Films with (100) faces that contain tin: surface energy, mean nearest-neighbour distance and work function

Below you find the surface energy, mean nearest-neighbour distance and work function of 7 films with (100) faces that contain tin. None of these values were measured. They were calculated with r2SCAN in the unnamed code.

<table>
<tr><th>crystal</th><th>crystal structure</th><th>film</th><th>surface energy (J/m²)</th><th>mean nearest-neighbour distance (Å)</th><th>work function (eV)</th></tr>
<tr><td>NiRuSiSn(100)</td><td>Pmn2_1</td><td>5.5 Å</td><td>1.8</td><td>2.34</td><td>4.462</td></tr>
<tr><td>Ti2NiSn(100)</td><td>Ama2</td><td>4.6 Å</td><td>1.4</td><td>2.46</td><td>4.306</td></tr>
<tr><td>Ni3Sn(100)</td><td>Pmmn</td><td>10.5 Å</td><td>1.6</td><td>2.53</td><td>4.798</td></tr>
<tr><td>CuAuSn(100)</td><td>I4/mmm</td><td>4.1 Å</td><td>0.9</td><td>2.59</td><td>4.312</td></tr>
<tr><td>RuSn2(100)</td><td>I4/mcm</td><td>15.9 Å</td><td>1.2</td><td>2.71</td><td>4.390</td></tr>
<tr><td>AuPdSn8(100)</td><td>C222</td><td>9.9 Å</td><td>0.6</td><td>2.74</td><td>4.385</td></tr>
<tr><td>AuSn2(100)</td><td>Pbca</td><td>10.4 Å</td><td>0.6</td><td>2.78</td><td>4.371</td></tr>
</table>

The mean nearest-neighbour distance is largest for AuSn2(100). Its value is 2.78 Å. The mean nearest-neighbour distance is smallest for NiRuSiSn(100). Its value is 2.34 Å. A pattern appears when we sort by surface energy. As the surface energy becomes higher, the mean nearest-neighbour distance mostly becomes smaller. Some crystals may break the pattern. Be careful with this trend. For Ni3Sn(100), the surface energy is 1.6 J/m² and the mean nearest-neighbour distance is 2.53 Å. For Ti2NiSn(100), the surface energy is 1.4 J/m² and the mean nearest-neighbour distance is 2.46 Å. Here the higher surface energy comes with a mean nearest-neighbour distance that is larger.